### Calculated density of states near the Fermi level and change in volume per atom for point defects in crystals that contain silicon

The table below lists density of states near the Fermi level and change in volume per atom for 8 point defects in crystals that contain silicon, all calculated with r2SCAN in the unnamed code.

```
crystal      crystal structure                      defect  DOS within 0.4 eV of the Fermi level (states/eV per atom)  change in volume (%)
Si2Ge5Sn                  P3m1   P-doped, cell of 32 atoms                                                        0.1                  -1.8
Si7Sn5                      Cm                    14.3% As                                                        0.2                   1.5
Pd4SiGe3                P2_1/m                    6.25% Au                                                        0.3                   1.0
Ni7PdSi4Ge4                 Pm                    12.5% In                                                        0.3                   1.5
ZrCo2Si2                I4/mmm  Bi-doped, cell of 25 atoms                                                        0.5                   2.6
Ti10Si3Ge3               P-62m  Al-doped, cell of 32 atoms                                                        0.7                   0.8
Fe11Si5                  Pm-3m                       5% Sb                                                        0.8                   1.4
Nb3Si                    Pm-3n  Hf-doped, cell of 32 atoms                                                        1.0                   0.7
```

Bi-doped ZrCo2Si2 comes out on top for change in volume per atom with 2.6 %, while P-doped Si2Ge5Sn sits at the bottom with -1.8 %. Knowing the change in volume per atom of a crystal here tells you little about its density of states near the Fermi level. If we split the table, the 4 crystals that contain germanium come to 0.4 % on average for change in volume per atom, and the remaining ones to 1.6 %.